## Computed transverse speed of sound, mean nearest-neighbour distance and longitudinal speed of sound, crystals that contain indium

The data set covers 6 crystals that contain indium. Their transverse speed of sound, mean nearest-neighbour distance and longitudinal speed of sound are computed values, from r2SCAN calculations run in VASP.

\begin{tabular}{lrrr}
\hline
crystal & transverse speed of sound (km/s) & mean nearest-neighbour distance (Å) & longitudinal speed of sound (km/s) \\
\hline
InAu3 (Cu3Au type) & 1.0 & 2.965 & 3.1 \\
InAg3 (P-6m2) & 1.5 & 2.900 & 3.4 \\
La3In (Cu3Au type) & 1.7 & 3.590 & 3.1 \\
In4GeBi2Te (I-42m) & 1.7 & 2.748 & 3.2 \\
In3AuSb2Te2 (P-4m2) & 1.7 & 2.795 & 3.3 \\
In4BiSbP2 (Pmm2) & 2.1 & 2.670 & 3.8 \\
\hline
\end{tabular}

The largest mean nearest-neighbour distance in the table belongs to La3In (3.590 Å), and the smallest to In4BiSbP2 (2.670 Å). In most cases, the entries with a higher longitudinal speed of sound are those with a smaller mean nearest-neighbour distance. The trend does not hold for InAg3 and In4GeBi2Te. Although InAg3 has the higher longitudinal speed of sound of the two (3.4 km/s versus 3.2 km/s), its mean nearest-neighbour distance of 2.900 Å is larger than that of In4GeBi2Te (2.748 Å).